This section treats 12 crystals of three elements. The table gives their bulk modulus, heat capacity at 300 K and shear modulus, each computed with PET-OMAD-S in UPET.

```
crystal                bulk modulus (GPa)  isobaric heat capacity at 300 K (J/(K·mol of atoms))  shear modulus (GPa)
InAlN2 (Cm)                         160.5                                                 17.77                 74.7
GaAlP2 (P-4m2)                       80.6                                                 21.38                 43.7
Sc3PbC (Pm-3m)                       97.3                                                 21.99                 78.7
Al3GaSb4 (I-42m)                     47.4                                                 23.05                 28.8
In3AsP2 (I-4m2)                      61.4                                                 23.10                 29.1
HfPdSi (half-Heusler)               169.0                                                 23.32                 53.7
LiGa2Ir (Heusler)                   127.7                                                 23.39                 33.9
HfAlPd2 (P6_3/mmc)                  152.0                                                 23.74                 55.9
MgCd3Te4 (Cm)                        38.5                                                 24.18                 12.3
In4Sb3As (P-43m)                     43.3                                                 24.21                 20.7
CsAu3Se2 (P-3m1)                     10.5                                                 24.52                  5.4
Na8Se3S (Pm-3m)                      26.3                                                 24.87                 14.8
```

Crystals with a higher shear modulus mostly have a lower heat capacity at 300 K. One exception concerns HfAlPd2 and Al3GaSb4: HfAlPd2 has the higher shear modulus, 55.9 GPa compared with 28.8 GPa, but its heat capacity at 300 K, 23.74 J/(K·mol of atoms), is higher than the 23.05 J/(K·mol of atoms) of Al3GaSb4.